## Crystals that contain mercury: elastic constant C12, Poisson's ratio and elastic constant C44

Below are elastic constant C12, Poisson's ratio and elastic constant C44 of 14 crystals that contain mercury. All values come from r2SCAN calculations in VASP.

\begin{tabular}{lrrrr}
\hline
crystal & structure & C12 (GPa) & Poisson's ratio & C44 (GPa) \\
\hline
Cu2HgCl4 & I-42m & 21.45 & 0.43 & 0.9 \\
Hg3PbTe4 & P-43m & 31.84 & 0.46 & 2.4 \\
Cu2HgBr4 & I-42m & 21.11 & 0.35 & 6.7 \\
CsHgSb & P6\_3/mmc & 27.09 & 0.27 & 10.1 \\
HgTe & wurtzite & 33.73 & 0.35 & 11.1 \\
Hg2TeSe & R3m & 34.56 & 0.36 & 11.4 \\
CdHg2Te2S & P3m1 & 34.00 & 0.36 & 11.9 \\
HgS & P6\_3mc & 51.35 & 0.38 & 12.3 \\
Cd2HgSe3 & P3m1 & 41.44 & 0.37 & 12.6 \\
HgPb2TeS2 & P3m1 & 51.16 & 0.37 & 13.5 \\
Cd3HgSeS3 & P3m1 & 51.08 & 0.37 & 13.7 \\
In2HgTe4 & I-42m & 25.38 & 0.27 & 17.7 \\
HgSe & rock salt & 55.80 & 0.37 & 20.2 \\
AlCdCuHgSe4 & I-4 & 51.45 & 0.34 & 29.9 \\
\hline
\end{tabular}

The elastic constant C44 is highest for AlCdCuHgSe4, at 29.9 GPa, and lowest for Cu2HgCl4, at 0.9 GPa. Where the elastic constant C12 is higher, the elastic constant C44 is mostly higher as well. Hg2TeSe departs from this. Its elastic constant C12 is higher than that of In2HgTe4 (34.56 GPa against 25.38 GPa), yet its elastic constant C44 is lower (11.4 GPa against 17.7 GPa). Similar elastic constant C12 does not mean similar elastic constant C44: HgPb2TeS2 and AlCdCuHgSe4 have 51.16 GPa and 51.45 GPa, but 13.5 GPa and 29.9 GPa.